Density, formation energy and mean nearest-neighbour distance of crystals of four elements

Calculations with SevenNet-l3i5+D3(BJ), performed in SevenNet, provide the density, formation energy and mean nearest-neighbour distance of the 10 crystals of four elements gathered in the following table.

```
crystal,density (g/cm³),formation energy (eV/atom),mean nearest-neighbour distance (Å)
GaInSbAs (Pmm2),5.5,-0.126,2.62
AlGaAg2S4 (Aem2),4.3,-0.633,2.30
Zn2AlAgO4 (I-42m),5.5,-1.630,1.90
NaCdBO3 (C2/c),4.5,-1.841,1.73
BaSrSO (R3m),4.7,-2.414,2.80
MgTaNbO6 (P-42_1m),6.3,-2.759,2.00
BaTi2PbO6 (R3m),6.9,-2.773,2.04
Ba5Ta2Nb2O15 (P-3m1),7.0,-3.010,2.11
Ba2ZrTiO6 (P4/mmm),6.0,-3.240,2.20
Ba2HfTiO6 (Fm-3m),7.2,-3.325,2.19
```

A higher formation energy generally goes along with a lower density in this set. Not every pair follows this pattern. Although GaInSbAs has a higher formation energy than NaCdBO3, −0.126 eV/atom versus −1.841 eV/atom, its density of 5.5 g/cm³ is higher than that of NaCdBO3, which is 4.5 g/cm³. Of all entries, Ba2HfTiO6 shows the highest density and AlGaAg2S4 the lowest.